# Formation energy, mean nearest-neighbour distance and density for a set of crystals that contain tantalum

Here are 8 crystals that contain tantalum with their formation energy, mean nearest-neighbour distance and density, all calculated with r2SCAN in VASP.

| crystal | formation energy (eV/atom) | mean nearest-neighbour distance (Å) | density (g/cm³) |
|---|---|---|---|
| TaMo (R-3m) | -0.115 | 2.7579 | 13.752 |
| Ta2Al3 (I4/mmm) | -0.165 | 2.8218 | 8.929 |
| Ta2MoCN2 (Amm2) | -0.898 | 2.0636 | 12.101 |
| Ti4Ta3VC8 (C2/m) | -0.906 | 2.1680 | 8.777 |
| TaNb3P4 (C2) | -1.083 | 2.5352 | 7.626 |
| TaNb2WO8 (Cmm2) | -2.618 | 2.0023 | 8.046 |
| Na2TaNbO6 (Pmm2) | -2.839 | 2.0332 | 5.579 |
| NaTaO3 (R-3) | -2.899 | 2.0063 | 6.525 |

On the whole, the density rises with the formation energy: where the formation energy is higher, the density tends to be higher too. Compare Ta2Al3 with Ta2MoCN2. The formation energy is -0.165 eV/atom for Ta2Al3 and -0.898 eV/atom for Ta2MoCN2. The density is 8.929 g/cm³ and 12.101 g/cm³. So Ta2Al3 has the higher formation energy and yet the lower density.